### Results for crystals that contain aluminium: mean nearest-neighbour distance, Poisson's ratio, transverse speed of sound and elastic constant C44

For 6 crystals that contain aluminium I calculated the mean nearest-neighbour distance, Poisson's ratio, transverse speed of sound and elastic constant C44 with r2SCAN, using the unnamed code. The results are in the table.

| crystal | structure | mean nearest-neighbour distance (Å) | Poisson's ratio | transverse speed of sound (km/s) | C44 (GPa) |
|---|---|---|---|---|---|
| HfZn3Al3 | R-3m | 2.785 | 0.2410 | 3.0 | 41 |
| AlGa3Sb4 | P-4m2 | 2.659 | 0.2394 | 2.6 | 43 |
| AlNi3 | Cu3Au type | 2.493 | 0.2843 | 3.6 | 154 |
| Al5Co4Pt | P4/mmm | 2.472 | 0.2476 | 3.9 | 134 |
| ThAl4C4 | I4/m | 2.065 | 0.2303 | 4.5 | 103 |
| AlGa3In2N6 | P3m1 | 1.957 | 0.2896 | 3.7 | 67 |

In terms of mean nearest-neighbour distance, HfZn3Al3 was at the top with 2.785 Å and AlGa3In2N6 at the bottom with 1.957 Å. Crystals with a larger mean nearest-neighbour distance mostly had a lower transverse speed of sound. This did not hold for HfZn3Al3 compared with AlGa3Sb4. With a larger mean nearest-neighbour distance of 2.785 Å against 2.659 Å, HfZn3Al3 still had a higher transverse speed of sound, 3.0 km/s against 2.6 km/s.